The density, mean nearest-neighbour distance and minimum direct gap of 10 crystals of space group Fm-3m follow. They were calculated with VASP, using r2SCAN.

| crystal | density (g/cm³) | mean nearest-neighbour distance (Å) | minimum direct gap (eV) |
|---|---|---|---|
| Rb3SbBr6 | 3.3 | 3.119 | 3.2 |
| SrSn2PbO6 | 7.7 | 2.206 | 2.2 |
| Cs2SnI6 | 4.6 | 3.175 | 0.5 |
| Cs2PtBr6 | 5.0 | 2.790 | 1.6 |
| BaSrTi2O6 | 5.6 | 2.146 | 2.2 |
| Sr2AlSbO6 | 5.9 | 2.087 | 3.0 |
| Rb2NaRhF6 | 4.5 | 2.217 | 2.6 |
| YF3 | 5.8 | 2.392 | 6.9 |
| Rb2PdBr6 | 4.4 | 2.761 | 0.7 |
| Rb2SnI6 | 4.4 | 3.157 | 0.4 |

The mean nearest-neighbour distance is largest for Cs2SnI6, 3.175 Å, and smallest for Sr2AlSbO6, 2.087 Å. There is a negative tendency. Where the density is higher, the mean nearest-neighbour distance is mostly smaller. An exception: Cs2SnI6 has a higher density than Rb2PdBr6 (4.6 g/cm³ against 4.4 g/cm³). Its mean nearest-neighbour distance is larger all the same (3.175 Å against 2.761 Å). Not every crystal here has been made. Calculations of this kind cannot tell which ones can be.